Below are 15 films that contain oxygen with their ionisation energy, electron affinity and minimum direct gap. All values were calculated with PBE+D3 using CP2K 2026.2. All structures were relaxed with PBEsol before these calculations.

```
crystal            crystal structure                     film  ionisation energy (eV)  electron affinity (eV)  minimum direct gap (eV)
CaMg3Zn2O6(10-10)                  –  10 Å, Ca at the surface                    2.89                   2.333                     0.57
Cu2O(111)                      Pn-3m                    7.3 Å                    4.93                   4.309                     0.62
InCu3O2(0001)                   R-3m                    6.5 Å                    4.83                   3.915                     0.91
Mg2ZnO3(11-20)                 P-3m1                    7.5 Å                    4.57                   3.436                     1.14
In2O3(0001)                     R-3c                    4.9 Å                    5.65                   4.372                     1.27
MgZn3O4(11-20)                  P3m1                    8.1 Å                    5.88                   4.206                     1.67
AlInO3(11-20)                    R3c                   10.3 Å                    6.73                   4.864                     1.87
GeO2(0001)                    P3_221                    5.7 Å                    8.07                   6.166                     1.94
MgZn5O6(10-10)                  P31m                    4.9 Å                    6.22                   4.265                     1.96
SiGeO4(010)                     Cmmm                    9.2 Å                    7.48                   5.454                     2.04
LaGaO3(001)                     Pnma                   11.0 Å                    6.13                   3.587                     2.60
MgZnO2(110)                   P4/mmm                   10.6 Å                    4.62                   3.309                     2.76
LaAgO2(11-20)                   R-3m                    3.8 Å                    4.63                   1.831                     2.96
MgSiO3(001)                     C2/c                    7.4 Å                    5.98                   2.973                     3.18
La2O3(0001)                    P-3m1                   12.1 Å                    5.49                   1.406                     4.14
```

On the whole, the ionisation energy rises with the electron affinity. For Mg2ZnO3(11-20) and La2O3(0001) the order is different: Mg2ZnO3(11-20) has the larger electron affinity (3.436 eV versus 1.406 eV), while its ionisation energy (4.57 eV) is lower than that of La2O3(0001) (5.49 eV). Values of electron affinity range from 1.406 eV for La2O3(0001) to 6.166 eV for GeO2(0001). The 3 crystals that contain lanthanum have a mean electron affinity of 2.275 eV, against 4.133 eV for the others.